For 9 crystals of two elements, the table reports the mean nearest-neighbour distance, elastic constant C12 and elastic constant C11. All entries come from GAM calculations that we run in VASP.

| crystal | mean nearest-neighbour distance (Å) | C12 (GPa) | C11 (GPa) |
|---|---|---|---|
| VIr (P4/mmm) | 2.66 | 61.0 | 515.84 |
| TiP (rock salt) | 2.45 | 32.7 | 326.19 |
| CO2 (I-42d) | 1.39 | −20.3 | 324.53 |
| HfIr (P4/mmm) | 2.84 | 114.2 | 279.12 |
| ScP (rock salt) | 2.64 | 37.4 | 200.47 |
| PdSi2 (fluorite) | 2.47 | 164.1 | 137.88 |
| GaP (rock salt) | 2.58 | 45.9 | 124.53 |
| GeO2 (I-42d) | 1.75 | −3.5 | 65.10 |
| SnO2 (I-42d) | 1.96 | 3.1 | 35.15 |

A larger mean nearest-neighbour distance mostly goes with a higher elastic constant C12 in this set. Compared with PdSi2, VIr has a larger mean nearest-neighbour distance (2.66 Å against 2.47 Å), yet a lower elastic constant C12 (61.0 GPa against 164.1 GPa), contrary to the trend. With almost equal mean nearest-neighbour distance, 2.45 Å for TiP and 2.47 Å for PdSi2, the two crystals still differ clearly in elastic constant C12: 32.7 GPa against 164.1 GPa.